**Results for crystals that contain sulfur: elastic constant C12, Poisson's ratio and elastic constant C13**

Listed below are 17 crystals that contain sulfur together with their elastic constant C12, Poisson's ratio and elastic constant C13, as obtained from calculations with PET-OMAD-S in UPET 0.3.1. The mean atomic mass in the table is not a calculated result but follows directly from the chemical formula.

```
crystal      structure  C12 (GPa)  Poisson's ratio  C13 (GPa)  mean atomic mass (u)
LiAlS2           I-42d         29            0.297       39.8                  24.5
Mg4CdS5          I-4m2         35            0.363       50.4                  37.0
Mg3TeS2           P3m1         37            0.355       31.2                  44.1
Al2CuAgS4        I-42m         71            0.354       68.0                  44.2
Zn4CdS5          I-4m2         36            0.322       60.6                  53.4
Al2HgS4            I-4         28            0.262       32.0                  54.7
GaInS3             R32         75            0.351       52.1                  56.1
CuInS2           P-4m2         40            0.354       62.8                  60.6
GaInS2          P4/mmm         53            0.350       50.1                  62.2
Zn3CdSe2S2        P3m1         48            0.327       40.5                  66.3
GeSnSeS            R3m         27            0.262       33.1                  75.6
TlNi2S2         I4/mmm         49            0.395       49.8                  77.2
CsLaS2            R-3m         25            0.304       26.0                  84.0
CdHgS2             R3m         49            0.378       43.1                  94.3
InCdSbS            R3m         31            0.322       30.4                  95.3
Zn3Hg3Se5S        P3m1         43            0.348       40.2                 102.1
Cd2Pb3Te2S3        R3m         45            0.339       44.3                 119.8
```

Ordering the crystals by elastic constant C12 shows that the Poisson's ratio mostly follows. Those with a higher elastic constant C12 usually have a higher Poisson's ratio. The trend does not hold for all pairs. The elastic constant C12 of Zn3CdSe2S2 is higher than that of Mg4CdS5 (48 GPa against 35 GPa), but its Poisson's ratio is lower (0.327 against 0.363). Separating out the 3 crystals that contain aluminium gives a mean Poisson's ratio of 0.304 for this subset and 0.341 for the others.